Listed here are 10 crystals of space group P4/nmm with their density of states near the Fermi level and lattice parameter a. The values come from calculations with TM, run in VASP 6.6.1. Being fixed by the formula, the mean atomic mass is listed for reference and was not calculated.

```
crystal  DOS within 0.2 eV of the Fermi level (states/eV per atom)  mean atomic mass (u)  a (Å)
MgAuP                                                          0.1                 84.08  3.982
HfTaSi                                                         0.4                129.17  3.790
ZrTaSi                                                         0.4                100.09  3.815
TiAu                                                           0.5                122.42  3.308
ZrAu                                                           0.5                144.10  3.511
TiTaSi                                                         0.6                 85.63  3.725
TiCu                                                           0.6                 55.71  3.079
TaVSi                                                          0.7                 86.66  3.667
VAu                                                            0.7                123.96  3.185
TaAu                                                           1.0                188.96  3.397
```

In most cases, a crystal whose density of states near the Fermi level is higher has a smaller lattice parameter a. Compared with TiAu, TaVSi has a higher density of states near the Fermi level, 0.7 states/eV per atom against 0.5 states/eV per atom. Even so, its lattice parameter a of 3.667 Å is larger than that of TiAu, 3.308 Å.

Of the crystals listed, MgAuP has the largest lattice parameter a, 3.982 Å, and TiCu the smallest, 3.079 Å. Replacing one element by the next in its group gives no steady trend in lattice parameter a: TiTaSi 3.725 Å, ZrTaSi 3.815 Å, HfTaSi 3.790 Å. Among the 4 crystals that contain silicon, the lattice parameter a averages 3.749 Å. The remaining crystals average 3.410 Å.